Table of density and mean nearest-neighbour distance for crystals of three elements

For 10 crystals of three elements, we calculated the density and mean nearest-neighbour distance with PBE in VASP 6.6.1, and the results are collected below. The mean atomic mass was worked out from the formula of each crystal, not from the calculations.

```
crystal      structure  mean atomic mass (u)  density (g/cm³)  mean nearest-neighbour distance (Å)
CuPtIr    half-Heusler                   150            15.77                                2.489
BiNO4         I4_1/amd                    48             6.33                                1.564
TiSiN            I-4m2                    30             4.36                                1.919
MgCdO2            P3m1                    42             4.82                                2.046
SiGe5Sn2         P-42m                    79             4.97                                2.526
LiTi2O4         spinel                    24             3.67                                2.012
AuSi2Pb2          Aea2                   134             9.37                                2.675
Zr6Sn2B          P-62m                    88             7.01                                2.797
Ga3BP4             R3m                    43             3.85                                2.223
Al2InN3         I4/mmm                    35             5.71                                2.030
```

Zr6Sn2B has the largest mean nearest-neighbour distance in the table, at 2.797 Å, while BiNO4 has the smallest mean nearest-neighbour distance, at 1.564 Å. Broadly speaking, crystals whose mean nearest-neighbour distance is larger mostly have a higher mean atomic mass too. This does not hold for Al2InN3 and BiNO4. The mean nearest-neighbour distance of Al2InN3 is larger (2.030 Å against 1.564 Å), but its mean atomic mass of 35 u is lower than the 48 u of BiNO4. Likewise, Zr6Sn2B and CuPtIr do not follow the trend. The mean nearest-neighbour distance of Zr6Sn2B is larger, at 2.797 Å against 2.489 Å for CuPtIr, yet the mean atomic mass of Zr6Sn2B, 88 u, is lower than that of CuPtIr, 150 u. The mean nearest-neighbour distance of CuPtIr and of SiGe5Sn2 is nearly identical, at 2.489 Å and 2.526 Å, yet the mean atomic mass is 150 u for CuPtIr and 79 u for SiGe5Sn2.